Table of crystals of space group Cm that contain oxygen with their volume per atom, minimum direct gap, effective electron mass and formation energy

This covers 9 crystals of space group Cm that contain oxygen. The volume per atom, minimum direct gap, effective electron mass and formation energy in the table were all obtained from r2SCAN+rVV10 calculations in VASP.

| crystal | volume per atom (Å³) | minimum direct gap (eV) | electron mass (mₑ) | formation energy (eV/atom) |
|---|---|---|---|---|
| NaCNO | 13.24 | 5.2 | 0.63 | -1.055 |
| Mg3GeO4 | 10.55 | 3.1 | 0.47 | -2.464 |
| CuCNO | 12.38 | 2.8 | 1.35 | -0.314 |
| AgCNO | 13.62 | 2.5 | 0.93 | -0.283 |
| Ge3Sn5O8 | 16.39 | 2.0 | 0.39 | -1.240 |
| Sn3PbO4 | 17.81 | 1.8 | 0.32 | -1.296 |
| Sn8TeO7 | 22.52 | 1.5 | 0.59 | -1.152 |
| BaSn3O4 | 18.06 | 1.1 | 0.70 | -1.656 |
| SrSn3O4 | 17.43 | 1.1 | 1.25 | -1.687 |

Split the table by whether the crystals contain tin: the 5 that do average 1.5 eV in minimum direct gap, the others 3.4 eV. Broadly, the crystals with a larger volume per atom are the ones with a smaller minimum direct gap, though there are exceptions. It doesn't hold for Sn8TeO7 and SrSn3O4. With 22.52 Å³ against 17.43 Å³, Sn8TeO7 has the larger volume per atom of the two, yet its minimum direct gap (1.5 eV) is larger than that of SrSn3O4 (1.1 eV).